Recorded below are the band gap and net spin moment per atom of 10 sheets that contain selenium. Every value was calculated with r2SCAN using VASP. No relaxation was performed at this stage. The structures had already been relaxed with PBE.

<table>
<tr><th>crystal</th><th>band gap (eV)</th><th>net moment per atom (μB)</th></tr>
<tr><td>VPt2Se6</td><td>0.0</td><td>0.11</td></tr>
<tr><td>VSnSe4</td><td>0.0</td><td>0.16</td></tr>
<tr><td>NiPSe2S</td><td>0.6</td><td>0.40</td></tr>
<tr><td>La2MnTe2Se2</td><td>1.5</td><td>0.71</td></tr>
<tr><td>Ti2ReSn2Se10</td><td>0.0</td><td>0.08</td></tr>
<tr><td>MnBi2Te2Se2</td><td>1.1</td><td>0.71</td></tr>
<tr><td>VSeS</td><td>0.6</td><td>0.33</td></tr>
<tr><td>ZrVSe4</td><td>0.0</td><td>0.19</td></tr>
<tr><td>HfVSe3S</td><td>0.0</td><td>0.19</td></tr>
<tr><td>MnSb2Te2Se2</td><td>0.8</td><td>0.71</td></tr>
</table>

On the whole, the band gap is larger where the net spin moment per atom is larger. For the 3 crystals that contain tellurium, the mean net spin moment per atom comes to 0.71 μB. The remaining crystals average 0.21 μB.